Point defects in crystals that contain magnesium: calculated defect formation energy and maximum shift of a host atom

For this exercise we took 10 point defects in crystals that contain magnesium and calculated their defect formation energy and maximum shift of a host atom with PBE, using VASP. The results are in the table.

<table>
<tr><th>crystal</th><th>crystal structure</th><th>defect</th><th>defect formation energy (eV)</th><th>max. shift of a host atom (Å)</th></tr>
<tr><td>MgZnW2O8</td><td>P2</td><td>W vacancy (site 2 of 2), cell of 23 atoms</td><td>12.6</td><td>1.69</td></tr>
<tr><td>Mg2GeSnO6</td><td>R3</td><td>Sn vacancy, cell of 39 atoms</td><td>9.8</td><td>0.41</td></tr>
<tr><td>SrMg2N2</td><td>P-3m1</td><td>Sr interstitial, cell of 31 atoms</td><td>7.2</td><td>0.35</td></tr>
<tr><td>MgSb2O6</td><td>P4_2/mnm</td><td>Sb-on-Mg antisite, cell of 36 atoms</td><td>6.1</td><td>0.14</td></tr>
<tr><td>MgCl2</td><td>P4_2/mnm</td><td>Mg interstitial, −1% biaxial strain in the (001) plane, cell of 25 atoms</td><td>3.0</td><td>1.75</td></tr>
<tr><td>Mg5Cd</td><td>C2/m</td><td>Cd interstitial, cell of 37 atoms</td><td>1.8</td><td>2.39</td></tr>
<tr><td>BaMg4Si3</td><td>P4/mmm</td><td>Mg interstitial, cell of 33 atoms</td><td>1.1</td><td>0.12</td></tr>
<tr><td>MgZn2</td><td>cubic Laves</td><td>Zn-on-Mg antisite, cell of 24 atoms</td><td>0.8</td><td>0.07</td></tr>
<tr><td>MgPd3</td><td>I4/mmm</td><td>Pd-on-Mg antisite, cell of 32 atoms</td><td>−0.2</td><td>0.02</td></tr>
<tr><td>MgCdS2</td><td>R-3m</td><td>Mg-on-Cd antisite, cell of 28 atoms</td><td>−1.9</td><td>0.07</td></tr>
</table>

When we sorted the crystals by maximum shift of a host atom, the defect formation energy mostly rose along with it: where the maximum shift of a host atom was larger, the defect formation energy was usually higher too. The trend breaks for the Cd interstitial in Mg5Cd and the Sn vacancy in Mg2GeSnO6. Although the maximum shift of a host atom of the Cd interstitial in Mg5Cd is larger (2.39 Å, compared with 0.41 Å for the Sn vacancy in Mg2GeSnO6), the defect formation energy of the Cd interstitial in Mg5Cd is lower (1.8 eV, compared with 9.8 eV). Looking down the maximum shift of a host atom column, we found the largest value for the Cd interstitial in Mg5Cd (2.39 Å) and the smallest for the Pd-on-Mg antisite in MgPd3 (0.02 Å). Each defect was neutral, and each defect energy was taken relative to the pure elements with which atoms were exchanged.